The density of states near the Fermi level and lattice parameter a of 7 crystals with the half-Heusler structure were computed in GPAW at the SCAN level and are listed here.

| crystal | DOS within 0.2 eV of the Fermi level (states/eV per atom) | a (Å) |
|---|---|---|
| LiInGe | 0.03 | 6.30 |
| LiTlGe | 0.11 | 6.39 |
| AlInCu | 0.27 | 5.98 |
| AlInAu | 0.28 | 6.25 |
| MgCuSn | 0.33 | 6.15 |
| AlInPd | 0.36 | 6.13 |
| LiMgSn | 0.41 | 6.38 |

The density of states near the Fermi level and the lattice parameter a vary here without an evident connection. The largest lattice parameter a in the table belongs to LiTlGe, at 6.39 Å, and the smallest to AlInCu, at 5.98 Å.